**Distance to the site's neighbours and change in volume per atom of point defects in crystals that contain sulfur**

This table reports calculated distance to the site's neighbours and change in volume per atom for 8 point defects in crystals that contain sulfur. The calculations were made with PBEsol in the unnamed code.

<table>
<tr><th>crystal</th><th>crystal structure</th><th>defect</th><th>mean distance to neighbours (Å)</th><th>change in volume (%)</th></tr>
<tr><td>ZnS</td><td>zinc blende</td><td>6.25% Cu</td><td>2.264</td><td>−0.9</td></tr>
<tr><td>BeCd3Se2S2</td><td>Cmm2</td><td>Cu-doped, cell of 32 atoms</td><td>2.333</td><td>1.0</td></tr>
<tr><td>SrCu2S2</td><td>I4/mmm</td><td>As-doped, cell of 25 atoms</td><td>2.406</td><td>1.4</td></tr>
<tr><td>PbS</td><td>rock salt</td><td>6.25% Ir</td><td>2.439</td><td>−2.6</td></tr>
<tr><td>Mo6SbS8</td><td>R-3</td><td>6.25% Cl</td><td>2.521</td><td>1.3</td></tr>
<tr><td>Cu2GeS3</td><td>Imm2</td><td>Te-doped, cell of 30 atoms</td><td>2.568</td><td>2.6</td></tr>
<tr><td>NbS</td><td>WC type</td><td>3.7% Se</td><td>2.570</td><td>0.5</td></tr>
<tr><td>ScTlS2</td><td>P6_3/mmc</td><td>Hg-doped, +1% biaxial strain in the (0001) plane, cell of 32 atoms</td><td>2.695</td><td>−0.6</td></tr>
</table>

Across this set, the change in volume per atom gives no reliable indication of the distance to the site's neighbours. The change in volume per atom ranges from −2.6 % for PbS with 6.25% Ir to 2.6 % for Te-doped Cu2GeS3.